Below are 10 single layers with their mean nearest-neighbour distance, electron affinity and ionisation energy. All values are calculated: PBE, run in the unnamed plane-wave code.

```
crystal     mean nearest-neighbour distance (Å)  electron affinity (eV)  ionisation energy (eV)
V2O5                                      1.697                   6.682                   8.795
MnPO3                                     1.705                   5.271                   6.686
TiS2                                      2.429                   5.720                   5.781
MgZnCl4                                   2.499                   3.469                   7.962
PtSn2Se2S4                                2.503                   4.806                   6.272
Sb2S3                                     2.518                   4.267                   5.508
ZrSnS4                                    2.572                   6.291                   6.603
Zr2TiSe6                                  2.618                   5.255                   5.415
CdCoBr4                                   2.651                   5.698                   6.232
HfTiSi2Te8                                2.687                   4.068                   4.631
```

The mean nearest-neighbour distance and the ionisation energy tend to move in opposite directions here. One exception: ZrSnS4 has a larger mean nearest-neighbour distance than TiS2, 2.572 Å against 2.429 Å, but its ionisation energy is higher, 6.603 eV against 5.781 eV. The mean nearest-neighbour distance is largest for HfTiSi2Te8, with 2.687 Å, and smallest for V2O5, with 1.697 Å.